Films that contain oxygen: mean nearest-neighbour distance and band gap

Here we turn to 10 films that contain oxygen. Their mean nearest-neighbour distance and band gap, as calculated with PBEsol in the unnamed code, are listed in the table that follows.

| crystal | crystal structure | film | mean nearest-neighbour distance (Å) | band gap (eV) |
|---|---|---|---|---|
| Y2Hf2O7(010) | C2/m | 14.1 Å | 2.003 | 3.59 |
| Li2O(311) | – | 14 Å, Li at the surface | 1.888 | 2.77 |
| VTlO3(010) | Pbcm | 16.4 Å | 1.889 | 2.66 |
| NbVO5(010) | Cm | 3.7 Å | 1.742 | 2.23 |
| SiGeO4(100) | P2_1 | 13.0 Å | 1.632 | 1.33 |
| Sr2GaSbO6(100) | I4/m | 11.0 Å | 2.034 | 1.08 |
| ScIn2Cu3O6(010) | C2/m | 14.8 Å | 1.890 | 0.69 |
| Ge3Se2O4(101) | – | 7 Å, Se at the surface | 1.976 | 0.66 |
| TiWO4(100) | Pmma | 5.9 Å | 1.860 | 0.00 |
| LaTiO3(100) | Pnma | 11.2 Å | 2.044 | 0.00 |

Setting the band gap beside the mean nearest-neighbour distance, we see no recognizable trend in the values of this table.